### Results for sheets that contain titanium: minimum direct gap, electron affinity and ionisation energy

The table below lists minimum direct gap, electron affinity and ionisation energy for 9 sheets that contain titanium. All values were calculated at the LDA level with CP2K 2026.2.

```
crystal             form  minimum direct gap (eV)  electron affinity (eV)  ionisation energy (eV)
TiS2            2 layers                     0.77                   6.291                   6.453
TiSn2S6         2 layers                     0.83                   6.109                   6.489
TiSn4S10        2 layers                     0.90                   6.066                   6.560
Ti2SeS3     single layer                     0.33                   6.024                   6.251
ZrTiSn2S8       2 layers                     0.70                   6.023                   6.667
TiSe2       single layer                     0.71                   5.763                   6.169
ZrTiSn2Se8  single layer                     0.48                   5.573                   5.934
TiPbI3Cl3   single layer                     1.23                   5.223                   6.441
TiGeO3      single layer                     1.94                   4.127                   5.774
```

There is a tendency for the electron affinity to be larger in crystals whose ionisation energy is higher, with some exceptions. A counterexample is ZrTiSn2S8 against TiS2: its ionisation energy is higher (6.667 eV against 6.453 eV), but its electron affinity of 6.023 eV is smaller than the 6.291 eV of TiS2.